Volume per atom, density and band gap of crystals that contain selenium

Let us work through a set of 16 crystals that contain selenium. Their volume per atom, density and band gap were calculated with VASP at the optB86b-vdW level and are listed below. The mean atomic mass listed here follows from the formula and does not depend on the calculations.

| crystal | structure | mean atomic mass (u) | volume per atom (Å³) | density (g/cm³) | band gap (eV) |
|---|---|---|---|---|---|
| TiSnSe3S | Cm | 73 | 23.83 | 5.06 | 0.00 |
| Zn3GeTeSe2S | Pm | 73 | 23.72 | 5.13 | 0.72 |
| Sc4Te3Se3 | C2 | 80 | 25.81 | 5.14 | 0.70 |
| Ge4TeSeO2 | Pm | 66 | 21.00 | 5.23 | 0.00 |
| MgCd5Te3Se3 | P3m1 | 101 | 31.63 | 5.28 | 0.30 |
| InSe | P6_3/mmc | 97 | 29.89 | 5.38 | 0.30 |
| GeSb2Se4 | R3m | 90 | 25.93 | 5.78 | 0.24 |
| Cd2HgSeS2 | P3m1 | 95 | 26.90 | 5.85 | 0.00 |
| Zn3HgTeSe2S | Pm | 89 | 25.19 | 5.89 | 0.00 |
| TiPtSe2S2 | Pm | 78 | 20.25 | 6.35 | 0.34 |
| ZrHfSe4 | P2/m | 98 | 25.01 | 6.48 | 0.25 |
| ZrPtSe2S2 | Pm | 85 | 21.69 | 6.49 | 0.50 |
| Hg5Se3S2 | I-4m2 | 130 | 28.45 | 7.61 | 0.00 |
| Pb4TeSe3 | Pm-3m | 149 | 30.54 | 8.11 | 0.20 |
| W2TeSe3 | P3m1 | 122 | 21.75 | 9.32 | 0.84 |
| Pt3TeSe5 | P3m1 | 123 | 21.23 | 9.63 | 0.00 |

If we pick out the 3 crystals that contain mercury, their mean band gap is 0.00 eV, compared with 0.34 eV for the remaining ones. If we sort the crystals by band gap, the volume per atom values come out in no recognisable order.